The following table reports calculated minimum optical phonon frequency and elastic constant C44 for 8 crystals of space group I-4m2, obtained with PET-OMAD-S in UPET.

| crystal | min. optical phonon at Γ (cm⁻¹) | C44 (GPa) |
|---|---|---|
| ZnHg2SeS2 | 18.01 | 21.1 |
| Ga3As2P | 66.42 | 50.1 |
| GaIn2Sb2P | 44.88 | 32.5 |
| Ga5BiSb4 | 34.67 | 32.0 |
| SiGe4Sn | 53.94 | 39.5 |
| Ge4SnC | 54.36 | 35.2 |
| Zn4BeTe5 | 42.94 | 33.3 |
| SrCuPdGe2 | 53.07 | 39.8 |

- With a minimum optical phonon frequency of 66.42 cm⁻¹, Ga3As2P stands at the upper end of the range, while ZnHg2SeS2, at 18.01 cm⁻¹, marks the lower end.
- A higher elastic constant C44 is, for most of the crystals, accompanied by a higher minimum optical phonon frequency.
- This trend is not without exceptions. SrCuPdGe2 has a higher elastic constant C44 than Ge4SnC (39.8 GPa against 35.2 GPa), yet its minimum optical phonon frequency is lower (53.07 cm⁻¹ against 54.36 cm⁻¹).